Below are ionisation energy, electron affinity and effective electron mass of 8 sheets that contain sulfur. All values were calculated with LDA in SIESTA 5.4.2. Before these runs, each structure was relaxed with r2SCAN+D3(BJ).

| crystal | form | ionisation energy (eV) | electron affinity (eV) | electron mass (mₑ) |
|---|---|---|---|---|
| PtSn2S6 | single layer | 6.53 | 5.139 | 0.7 |
| ZrS2 | 3 layers | 6.47 | 5.511 | 0.5 |
| ZrHfTiS6 | single layer | 6.30 | 5.637 | 0.5 |
| HfSeS | 3 layers | 5.93 | 5.406 | 0.3 |
| In2SeS | 2 layers | 5.92 | 4.811 | 0.2 |
| WMoSe2S2 | single layer | 5.81 | 4.262 | 0.4 |
| W2Se3S | 2 layers | 5.65 | 4.269 | 0.4 |
| Sb4Se3S3 | 2 layers | 5.53 | 4.628 | 0.2 |

For the 5 crystals that contain selenium, mean effective electron mass is 0.3 mₑ. For all others it is 0.6 mₑ. Ionisation energy tends to be higher where effective electron mass is larger. Compare W2Se3S and In2SeS. W2Se3S has a larger effective electron mass (0.4 mₑ vs 0.2 mₑ), but its ionisation energy is lower: 5.65 eV vs 5.92 eV.